Calculations with PET-OMat-S in UPET give the lattice parameter a, transverse speed of sound and Young's modulus shown here. The set holds 13 crystals with the rock-salt structure.

\begin{tabular}{lrrr}
\hline
crystal & a (Å) & transverse speed of sound (km/s) & Young's modulus (GPa) \\
\hline
TlI & 7.121 & 0.97 & 14.97 \\
PbTe & 6.573 & 1.50 & 45.80 \\
BaS & 6.458 & 2.40 & 60.67 \\
SnSb & 6.179 & 1.93 & 64.57 \\
MgTe & 5.972 & 2.59 & 77.58 \\
ScSb & 5.893 & 2.42 & 81.67 \\
LaS & 5.879 & 2.35 & 81.74 \\
SnAs & 5.797 & 2.42 & 96.83 \\
YP & 5.672 & 3.58 & 137.24 \\
ScP & 5.321 & 4.21 & 146.34 \\
NaH & 4.831 & 3.52 & 43.18 \\
ZnO & 4.341 & 2.93 & 152.08 \\
TiC & 4.337 & 5.75 & 395.04 \\
\hline
\end{tabular}

Lattice parameter a and transverse speed of sound tend to move in opposite directions. Where the lattice parameter a is larger, the transverse speed of sound is mostly lower. One exception is MgTe compared with LaS. The lattice parameter a of MgTe is larger (5.972 Å against 5.879 Å). Its transverse speed of sound, 2.59 km/s, is still higher than the 2.35 km/s of LaS. This is not the only exception. YP has a larger lattice parameter a than ZnO, at 5.672 Å against 4.341 Å. But the transverse speed of sound of YP is higher than that of ZnO: 3.58 km/s compared with 2.93 km/s. A similar lattice parameter a does not mean a similar transverse speed of sound. ZnO and TiC show this: 4.341 Å and 4.337 Å, but 2.93 km/s and 5.75 km/s.